The following table gives the work function and density of states near the Fermi level of 8 films that contain chromium. Every value in it was calculated with PBEsol in VASP 6.6.1.

```
crystal	crystal structure	film	work function (eV)	DOS within 0.2 eV of the Fermi level (states/eV per atom)
Ti2CrN3(001)	Immm	13.2 Å	3.4	0.392
ZnCrTe2(11-20)	R-3m	3.9 Å	4.5	0.397
CrB4(110)	Immm	4.9 Å	5.3	0.505
MnCrAl2Ge2(100)	–	8 Å, Cr at the surface	4.5	0.544
Nb2CrCN2(001)	Immm	4.6 Å	3.8	0.557
CrFeAs2(010)	Pmc2_1	18.1 Å	3.9	0.708
VCrSi4(0001)	–	8 Å, Cr at the surface	4.5	0.723
V2Cr7(111)	–	7 Å, V at the surface	3.9	1.066
```

At one end of the range in work function stands CrB4(110) with 5.3 eV, at the other Ti2CrN3(001) with 3.4 eV. In this set, the density of states near the Fermi level and the work function appear to vary independently of each other. I would single out Ti2CrN3(001) and ZnCrTe2(11-20): close in density of states near the Fermi level (0.392 states/eV per atom, 0.397 states/eV per atom), clearly apart in work function (3.4 eV, 4.5 eV).